This table brings together 9 crystals of two elements and reports their degree of spin polarisation near the Fermi level and net spin moment per atom, which we compute with PBE in SIESTA 5.4.2. The crystal structures rest on a relaxation with PBEsol, carried out before the present calculations. We derive the mean atomic mass from the formula rather than from the calculations.

| crystal | mean atomic mass (u) | degree of spin polarisation (%) | net moment per atom (μB) |
|---|---|---|---|
| Ag6Mo (Fm-3m) | 106.2 | 3.75 | 0.59 |
| TiCo (P4/nmm) | 53.4 | 11.00 | 0.52 |
| Fe2Co (I4/mmm) | 56.9 | 21.99 | 1.86 |
| Fe2Ni (I4/mmm) | 56.8 | 33.92 | 1.87 |
| MoO2 (P4_2/mnm) | 42.6 | 38.65 | 0.64 |
| CoCu3 (Cmcm) | 62.4 | 59.81 | 0.40 |
| Fe2Pd (I4/mmm) | 72.7 | 61.13 | 1.94 |
| CoCu (R-3m) | 61.2 | 63.92 | 0.79 |
| Ni2Pt (P-3m1) | 104.2 | 76.22 | 0.57 |

CoCu3 has the smallest net spin moment per atom of the set and Fe2Pd the largest, with 0.40 μB and 1.94 μB. Across the table, the net spin moment per atom and the mean atomic mass appear unrelated. Of the crystals in the table, 3 contain iron. Their mean net spin moment per atom is 1.89 μB, against 0.58 μB for the remainder.